Volume per atom and density of crystals of space group I4_1md

Calculated volume per atom and density of 10 crystals of space group I4_1md (LDA, VASP).

| crystal | volume per atom (Å³) | density (g/cm³) |
|---|---|---|
| LaAlSi | 21.833 | 4.918 |
| LaAlGe | 22.305 | 5.919 |
| NaBiSeS | 23.640 | 6.023 |
| LaNiSi | 19.284 | 6.478 |
| NbP | 15.365 | 6.694 |
| TiNbCN | 10.163 | 6.813 |
| MoP | 14.036 | 7.508 |
| NbAs | 16.899 | 8.246 |
| NbN | 10.504 | 8.451 |
| WP | 14.166 | 12.590 |

Of all entries, NaBiSeS has the largest volume per atom and TiNbCN the smallest volume per atom, at 23.640 Å³ and 10.163 Å³. On the whole, the density is lower where the volume per atom is larger. WP is an exception: its volume per atom is larger than that of TiNbCN (14.166 Å³ against 10.163 Å³), yet its density is higher (12.590 g/cm³ against 6.813 g/cm³). Although its volume per atom is larger, WP is the denser of the two. Its mean atomic mass, 107.41 u against 41.70 u for TiNbCN, accounts for this.